Calculations with PBE in VASP yield the substitution energy, maximum gap near the Fermi level and maximum atomic spin moment for 6 point defects in crystals that contain tantalum. These values make up the table.

| crystal | crystal structure | defect | substitution energy (eV) | max. gap near the Fermi level (eV) | max. spin moment of an atom (μB) |
|---|---|---|---|---|---|
| YTaO4 | P2/c | N-doped, cell of 24 atoms | 5.17 | 2.65 | 0.421 |
| TaNbO5 | P2_1/m | N-doped, cell of 28 atoms | 4.65 | 1.12 | 0.477 |
| LaTaO4 | Cmc2_1 | N-doped, cell of 24 atoms | 5.62 | 2.09 | 0.479 |
| Li2TaNbO6 | R3 | Pd-doped, cell of 40 atoms | 5.37 | 0.90 | 0.739 |
| Ta2O5 | Cmmm | Mo-doped, cell of 28 atoms | 3.56 | 1.43 | 0.782 |
| TiTa2NiO8 | Imm2 | Hf-doped, cell of 36 atoms | −0.54 | 0.37 | 1.546 |

At 1.546 μB, the maximum atomic spin moment of Hf-doped TiTa2NiO8 is the largest in the table. At the other end stands N-doped YTaO4, with 0.421 μB. The maximum gap near the Fermi level mostly falls as the maximum atomic spin moment rises. The tendency does not hold for N-doped LaTaO4 and N-doped TaNbO5. Although the maximum atomic spin moment is larger for N-doped LaTaO4, at 0.479 μB compared with 0.477 μB, its maximum gap near the Fermi level of 2.09 eV is larger than the 1.12 eV of N-doped TaNbO5. With a maximum atomic spin moment of 0.477 μB, N-doped TaNbO5 is close to N-doped LaTaO4 at 0.479 μB. Its maximum gap near the Fermi level of 1.12 eV, however, lies well apart from the 2.09 eV of N-doped LaTaO4. The defect energies are for neutral defects. They assume that atoms are exchanged with the pure elements.